The table holds electronic permittivity and band gap for 12 crystals that contain magnesium. The values come from r2SCAN calculations run in the unnamed plane-wave code. Relaxation of the structures was done first, with PBEsol. The mean atomic mass column follows directly from each formula.

| crystal | structure | electronic relative permittivity | mean atomic mass (u) | band gap (eV) |
|---|---|---|---|---|
| Mg3Si2GeP3N3 | P31m | 6.67 | 28.1 | 1.97 |
| MgScGaSnN4 | Pm | 5.76 | 39.2 | 1.68 |
| MgSiN2 | I-42d | 4.17 | 20.1 | 4.06 |
| MgGePN | P3m1 | 7.12 | 35.5 | 1.67 |
| Mg3ZnO4 | Cmmm | 3.35 | 25.3 | 4.20 |
| MgZnO2 | R-3m | 3.72 | 30.4 | 3.36 |
| MgZnO2 | P-4m2 | 3.45 | 30.4 | 2.51 |
| MgZnTe2 | P-4m2 | 6.26 | 86.2 | 2.16 |
| MgGeN2 | R-3m | 5.78 | 31.2 | 3.01 |
| MgSiN2 | Pna2_1 | 4.09 | 20.1 | 4.72 |
| MgZnS2 | P-4m2 | 4.54 | 38.5 | 3.27 |
| MgSiN2 | R-3m | 4.81 | 20.1 | 5.09 |

Band gap and mean atomic mass tend to move in opposite directions in this table. MgZnS2 and Mg3Si2GeP3N3 do not fit. The band gap is larger for MgZnS2 (3.27 eV against 1.97 eV), while the mean atomic mass of MgZnS2 is higher (38.5 u against 28.1 u). For the 3 crystals that contain germanium, the mean band gap is 2.22 eV, against 3.45 eV for the others. The largest band gap in the table belongs to MgSiN2 (R-3m) (5.09 eV), the smallest to MgGePN (1.67 eV).